9 crystals of space group Pm, volume per atom, density and effective electron mass. All values calculated with PBE in VASP 6.6.1.

```
crystal      volume per atom (Å³)  density (g/cm³)  electron mass (mₑ)
Hg2Pb2Se3S                   30.2              7.5               0.139
Na2SbH2I                     23.9              3.4               0.115
GaAl3As4                     23.6              4.0               0.102
CaZnCd2O4                    16.0              5.1               0.180
GeSn2N4                      15.4              5.6               0.125
SrZrSnPbO6                   14.5              6.9               0.442
HfSi3Pb2N8                   13.8              6.8               0.370
Sc3Al3In2N8                  13.3              4.4               0.287
Sc4AlGa3N8                   12.9              4.2               0.350
```

- The table shows a tendency toward a smaller effective electron mass in crystals with a larger volume per atom.
- Against the tendency: volume per atom 30.2 Å³ for Hg2Pb2Se3S and 23.6 Å³ for GaAl3As4, effective electron mass 0.139 mₑ and 0.102 mₑ. The effective electron mass of Hg2Pb2Se3S is thus larger despite its larger volume per atom.
- Of the crystals listed, SrZrSnPbO6 has the largest effective electron mass and GaAl3As4 the smallest.